We calculated gap between filled and empty levels and maximum atomic spin moment for 8 point defects in crystals that contain boron. The method was mBJ, and the program was VASP. These calculations start from structures already relaxed with PBEsol.

```
crystal   crystal structure                                     defect  gap between filled and empty levels (eV)  max. spin moment of an atom (μB)
AlBP2                 P-4m2                 Si-doped, cell of 32 atoms                                       0.2                             0.170
AlB5N6                   R3  N vacancy (site 1 of 4), cell of 47 atoms                                       1.5                             0.411
LuBO3                  R-3c                                   16.7% Cl                                       3.5                             0.333
FeBO3                  R-3c                 In-doped, cell of 40 atoms                                       2.4                             4.182
GePbB2O6                R-3                 Zn-doped, cell of 40 atoms                                       0.0                             0.197
AlBO3                  R-3c                 Ge-doped, cell of 40 atoms                                       2.0                             0.465
Al2BP3                I-4m2           P interstitial, cell of 31 atoms                                       0.5                             0.252
AlBN2                    Pm           N interstitial, cell of 33 atoms                                       1.2                             0.470
```

The largest gap between filled and empty levels belongs to LuBO3 with 16.7% Cl. The smallest belongs to Zn-doped GePbB2O6. On the whole, the maximum atomic spin moment follows the gap between filled and empty levels upward.

LuBO3 with 16.7% Cl and the N interstitial in AlBN2 go against the tendency. The gap between filled and empty levels is larger for LuBO3 with 16.7% Cl, at 3.5 eV against 1.2 eV. Its maximum atomic spin moment is still smaller, at 0.333 μB against 0.470 μB. For the 4 crystals that contain oxygen, the mean gap between filled and empty levels is 2.0 eV. For the rest it is 0.8 eV.